Lattice parameter c and mean nearest-neighbour distance of crystals of space group I4/mcm that contain oxygen

This table covers 8 crystals of space group I4/mcm that contain oxygen. Its columns give the lattice parameter c and mean nearest-neighbour distance, computed with CHGNet 0.3.0 using the chgnet package. One column is different. The mean atomic mass comes from the formula, not from the calculations.

| crystal | c (Å) | mean nearest-neighbour distance (Å) | mean atomic mass (u) |
|---|---|---|---|
| CaTiO3 | 7.8432 | 2.061 | 27 |
| SrTiO3 | 7.9007 | 2.118 | 37 |
| EuTiO3 | 7.9271 | 2.096 | 50 |
| PbTiO3 | 7.9961 | 2.126 | 61 |
| MgZrO3 | 8.0677 | 2.130 | 33 |
| SrRuO3 | 8.0908 | 2.122 | 47 |
| SrZrO3 | 8.4470 | 2.219 | 45 |
| PbZrO3 | 8.4862 | 2.229 | 69 |

In the table, PbZrO3 has the largest lattice parameter c. That value is 8.4862 Å. At the other end sits CaTiO3, with 7.8432 Å. The lattice parameter c and the mean nearest-neighbour distance tend to move together. A larger lattice parameter c usually comes with a larger mean nearest-neighbour distance. There can be exceptions. Not every pair follows this. For EuTiO3, the lattice parameter c is 7.9271 Å, above the 7.9007 Å of SrTiO3. But the mean nearest-neighbour distance of EuTiO3 is 2.096 Å, which is smaller than the 2.118 Å of SrTiO3. 3 of the crystals contain zirconium. Their average lattice parameter c comes to 8.3336 Å. The other crystals average 7.9516 Å.